The table below lists the density and mean nearest-neighbour distance of 13 crystals of space group P3m1 that contain carbon, all calculated with MACE-MPA-0 in MACE.

| crystal | density (g/cm³) | mean nearest-neighbour distance (Å) |
|---|---|---|
| Si4GeC5 | 3.7 | 1.9090 |
| Si2GeC3 | 4.1 | 1.9131 |
| NbSi3C4 | 4.0 | 1.9334 |
| Zr2NbSiC4 | 5.0 | 2.0548 |
| TiVC | 5.1 | 2.0638 |
| CdSiSeC | 4.8 | 2.0638 |
| TiTaNb2C4 | 7.5 | 2.1053 |
| Si3Ge2C | 3.8 | 2.1649 |
| TaNbVC3 | 9.4 | 2.1775 |
| Nb4Mo2C3N3 | 8.2 | 2.1825 |
| HfTa5Ge3C3 | 10.7 | 2.2145 |
| Ge5C | 5.4 | 2.2254 |
| Ti2TaSiC2 | 7.4 | 2.2255 |

Of the crystals in the table, Ti2TaSiC2 has the largest mean nearest-neighbour distance, at 2.2255 Å, and Si4GeC5 has the smallest, at 1.9090 Å. There is a tendency here: the larger the mean nearest-neighbour distance, the higher the density. It does not hold for every pair. Not every pair follows this. The density of Si3Ge2C (3.8 g/cm³) is lower than that of Zr2NbSiC4 (5.0 g/cm³), even though Si3Ge2C has a larger mean nearest-neighbour distance, 2.1649 Å against 2.0548 Å. The mean nearest-neighbour distance of HfTa5Ge3C3 is 2.2145 Å, very close to the 2.2254 Å of Ge5C. Their density, on the other hand, is quite different, at 10.7 g/cm³ and 5.4 g/cm³.